Crystals with the antifluorite structure: minimum direct gap, density and mean nearest-neighbour distance

Tabulated are calculated minimum direct gap, density and mean nearest-neighbour distance (SCAN, GPAW 26.7.0) for 7 crystals with the antifluorite structure.

```
crystal,minimum direct gap (eV),density (g/cm³),mean nearest-neighbour distance (Å)
Li2S,4.9,1.6,2.468
Ca2Si,0.8,2.0,3.096
Mg2Si,2.5,2.0,2.740
Li2O,6.0,2.0,1.996
K2Te,2.6,2.5,3.528
Li2Se,4.1,2.9,2.596
Rb2Se,2.5,3.2,3.469
```

A larger mean nearest-neighbour distance tends to go with a smaller minimum direct gap. Compared with Ca2Si, K2Te has a larger mean nearest-neighbour distance, 3.528 Å against 3.096 Å, but a larger minimum direct gap, 2.6 eV against 0.8 eV. With only one element changing down its group, the mean nearest-neighbour distance climbs throughout: Li2O 1.996 Å, Li2S 2.468 Å, Li2Se 2.596 Å.